The table below lists the maximum atomic spin moment and Fermi velocity of 16 crystals that contain cobalt, all of which I calculated with RPBE in GPAW 26.7.0. All structures were taken from an earlier relaxation with PBE.

| crystal | structure | max. spin moment of an atom (μB) | mean Fermi velocity (×10⁵ m/s) |
|---|---|---|---|
| CdCoO2 | P4/mmm | 2.55 | 1.2 |
| VCo2Sn | Heusler | 1.06 | 1.7 |
| CrCo2Si | Heusler | 1.97 | 2.0 |
| VCo2Si | Heusler | 1.07 | 2.1 |
| FeCo3 | P-6m2 | 2.47 | 2.6 |
| Co3Cu | P-6m2 | 1.68 | 2.7 |
| AlCo2Cu | P3m1 | 1.76 | 2.7 |
| Co2RuSi | Heusler | 1.46 | 2.9 |
| InCo2Cu | P3m1 | 1.86 | 2.9 |
| FeCoPd2 | Pmm2 | 2.98 | 3.0 |
| FeCo2Si | Heusler | 2.79 | 3.2 |
| TiCoCu2 | Pmmm | 0.69 | 3.2 |
| CoRh | WC type | 1.97 | 3.6 |
| CoRu2 | CdI2 type | 1.38 | 3.7 |
| Co2CuAg | P3m1 | 1.78 | 4.7 |
| MnCo2Si | Heusler | 2.92 | 5.1 |

The maximum atomic spin moment ranges from 0.69 μB for TiCoCu2 to 2.98 μB for FeCoPd2. The maximum atomic spin moment and the Fermi velocity do not seem to be related in any clear way here. Averaged over the 3 crystals that contain iron, the maximum atomic spin moment is 2.75 μB. For the remaining crystals the average is 1.70 μB. I found that AlCo2Cu and Co2CuAg are very close in maximum atomic spin moment, with 1.76 μB and 1.78 μB, while the Fermi velocity is 2.7 ×10⁵ m/s for the first and 4.7 ×10⁵ m/s for the second.